The table below gives the defect formation energy and maximum shift of a host atom of 6 oxygen vacancies in crystals that contain oxygen, all calculated with PET-OMat-S in UPET.

```
crystal  crystal structure                                     defect  defect formation energy (eV)  max. shift of a host atom (Å)
Ga2O3                 C2/m  O vacancy (site 1 of 3), cell of 29 atoms                           0.8                           0.26
TiO2                  Pnma  O vacancy (3-fold site), cell of 23 atoms                           0.3                           0.35
La2O3                P-3m1  O vacancy (4-fold site), cell of 29 atoms                           0.8                           0.12
HfO2                P2_1/c  O vacancy (3-fold site), cell of 23 atoms                           1.2                           0.13
SiO2                  Pbcn                O vacancy, cell of 23 atoms                           2.4                           0.12
Al2O3                  R3m  O vacancy (site 3 of 3), cell of 34 atoms                           1.7                           0.71
```

The maximum shift of a host atom does not follow the defect formation energy in any clear way in this set.

These are neutral defects, and the energies are for atoms swapped with the pure elements.